**Calculated surface energy and net spin moment per atom across films with (11-20) faces that contain sulfur**

The table below collects the calculated surface energy and net spin moment per atom of 6 films with (11-20) faces that contain sulfur, obtained with PBE in VASP.

```
crystal         crystal structure   film  surface energy (J/m²)  net moment per atom (μB)
CrAuS2(11-20)                R-3m  5.3 Å                   0.68                     0.750
LiMnS2(11-20)                R-3m  5.3 Å                   0.59                     1.000
NaNdS2(11-20)                R-3m  4.1 Å                   0.57                     0.750
NaCrSeS(11-20)                R3m  3.7 Å                   0.44                     0.750
GdAgS2(11-20)                 R3m  8.8 Å                   0.42                     1.750
Mn2TeS(11-20)                 R3m  8.3 Å                   0.29                     2.483
```

Across the table, the surface energy is highest for CrAuS2(11-20) (0.68 J/m²) and lowest for Mn2TeS(11-20) (0.29 J/m²). Broadly, the surface energy and the net spin moment per atom move in opposite directions, with some exceptions. Against this tendency, LiMnS2(11-20) has a higher surface energy than NaCrSeS(11-20) (0.59 J/m² against 0.44 J/m²) but a larger net spin moment per atom (1.000 μB against 0.750 μB).